## Computed density of states near the Fermi level and mean nearest-neighbour distance for crystals that contain niobium

Here we look at 9 crystals that contain niobium. For each one, AM05 calculations in VASP gave the density of states near the Fermi level and mean nearest-neighbour distance shown in the table.

| crystal | structure | DOS within 0.2 eV of the Fermi level (states/eV per atom) | mean nearest-neighbour distance (Å) |
|---|---|---|---|
| Nb2VCN2 | Amm2 | 0.50 | 2.150 |
| Nb2SnC | P6_3/mmc | 0.44 | 2.385 |
| NbRh | P4/mmm | 0.80 | 2.765 |
| HfNb2N3 | P-3m1 | 0.40 | 2.200 |
| TaNbIrRu5 | Pmm2 | 1.02 | 2.715 |
| TaNb2CN2 | Amm2 | 0.45 | 2.219 |
| NbMo3 | Cmmm | 0.50 | 2.699 |
| NbAlCu2 | P4/mmm | 0.63 | 2.573 |
| NbSnPb2O6 | P4/mmm | 0.39 | 2.192 |

The mean nearest-neighbour distance ranges from 2.150 Å for Nb2VCN2 up to 2.765 Å for NbRh. As a rule, the higher the density of states near the Fermi level, the larger the mean nearest-neighbour distance, though not without exceptions. Nb2SnC and Nb2VCN2 break the rule: Nb2VCN2 has a higher density of states near the Fermi level (0.50 states/eV per atom against 0.44 states/eV per atom) and still a smaller mean nearest-neighbour distance (2.150 Å against 2.385 Å).

Whether all of these crystals can be made is beyond what such calculations show, and some are only known on paper.